# Calculated values: density and mean nearest-neighbour distance of crystals that contain silicon

For 11 crystals that contain silicon, the density and mean nearest-neighbour distance given below were calculated with PBEsol using VASP. Unlike the other columns, the mean atomic mass derives from the formula rather than from the calculations.

| crystal | structure | density (g/cm³) | mean atomic mass (u) | mean nearest-neighbour distance (Å) |
|---|---|---|---|---|
| BeSiP2 | R3m | 2.5 | 25 | 2.1640 |
| Si14GeC | P3m1 | 2.6 | 30 | 2.2676 |
| Si7Ge4C | Cm | 3.7 | 42 | 2.2288 |
| MoSi2 | fluorite | 5.2 | 51 | 2.5123 |
| MoSiN2 | P4/mmm | 6.5 | 38 | 2.1218 |
| HfSi2SnO8 | Cmmm | 6.6 | 40 | 1.8424 |
| Co2Si | antifluorite | 6.8 | 49 | 2.2568 |
| Co2AgPd2Si5 | P4mm | 7.4 | 58 | 2.4958 |
| Co2Ni2SiGe3 | Pm | 7.9 | 60 | 2.2996 |
| Ni2PtSi2Ge | Pm | 9.5 | 74 | 2.3874 |
| HfTa3Si4 | Pmmn | 10.9 | 104 | 2.5975 |

A larger mean nearest-neighbour distance tends to go with a higher mean atomic mass, although not in every case. Take BeSiP2 and HfSi2SnO8. The mean nearest-neighbour distance of BeSiP2 is larger, 2.1640 Å against 1.8424 Å, but its mean atomic mass, 25 u, is lower than that of HfSi2SnO8, 40 u. Among the crystals listed, HfTa3Si4 has the largest mean nearest-neighbour distance, at 2.5975 Å, and HfSi2SnO8 the smallest mean nearest-neighbour distance, at 1.8424 Å.